Calculated formation energy and density of states near the Fermi level of crystals that contain gallium

Here we collect the formation energy and density of states near the Fermi level of 13 crystals that contain gallium. The values come from calculations with PBE, run in VASP 6.6.1.

| crystal | structure | formation energy (eV/atom) | DOS within 0.2 eV of the Fermi level (states/eV per atom) |
|---|---|---|---|
| VGaSiC | P3m1 | 0.54 | 0.621 |
| Zn4GaAgOs2 | R-3m | 0.28 | 0.369 |
| GaHg3 | P6_3/mmc | 0.06 | 0.343 |
| GaIn2AuSb4 | R3m | -0.03 | 0.470 |
| GaSbSe3 | Immm | -0.17 | 0.309 |
| YGa5 | P6/mmm | -0.17 | 0.519 |
| GaPd3BiS2 | R-3m | -0.33 | 0.426 |
| GaCuS2 | R3m | -0.40 | 0.132 |
| LiGa2Pd | Heusler | -0.52 | 0.264 |
| CaGa2 | P6_3/mmc | -0.52 | 0.141 |
| Al2Ga2PN3 | Cm | -0.57 | 0.027 |
| GaPt | P2_13 | -0.62 | 0.222 |
| BaCaGa4P4 | P-3m1 | -0.64 | 0.047 |

The lowest density of states near the Fermi level belongs to Al2Ga2PN3 (0.027 states/eV per atom). The highest belongs to VGaSiC (0.621 states/eV per atom). The density of states near the Fermi level and the formation energy tend to rise together. A higher density of states near the Fermi level usually goes with a higher formation energy. YGa5 and Zn4GaAgOs2 break the pattern. The density of states near the Fermi level is 0.519 states/eV per atom for YGa5 and 0.369 states/eV per atom for Zn4GaAgOs2. The formation energy is -0.17 eV/atom for YGa5 and 0.28 eV/atom for Zn4GaAgOs2, so that of YGa5 is lower.